Ionisation energy, electron affinity and minimum direct gap of sheets that contain sulfur

The table lists the ionisation energy, electron affinity and minimum direct gap of 7 sheets that contain sulfur. All values were calculated with PBE+rVV10L in VASP. The crystal structures were relaxed beforehand with PBE+D3(BJ).

| crystal | form | ionisation energy (eV) | electron affinity (eV) | minimum direct gap (eV) |
|---|---|---|---|---|
| GaS | 2 layers | 6.00 | 3.93 | 2.145 |
| ZrS2 | turned 180°, S over S | 6.38 | 5.46 | 1.623 |
| ZrHf2S6 | single layer | 6.37 | 5.23 | 1.235 |
| WS3 | single layer | 5.82 | 4.68 | 1.142 |
| ZrHfS4 | 2 layers | 6.36 | 5.33 | 1.023 |
| PtSeS | 2 layers | 5.16 | 4.69 | 0.933 |
| BiSbS3 | 2 layers | 5.78 | 4.99 | 0.796 |

- No crystal in the table has a minimum direct gap above that of GaS, which is 2.145 eV. No crystal has one below that of BiSbS3, which is 0.796 eV.
- As a rule, a larger minimum direct gap goes with a higher ionisation energy in this table.
- The tendency does not hold for GaS and ZrHf2S6. The minimum direct gap of GaS is 2.145 eV, that of ZrHf2S6 is 1.235 eV. The ionisation energy of GaS is 6.00 eV, that of ZrHf2S6 is 6.37 eV, so it is lower for GaS.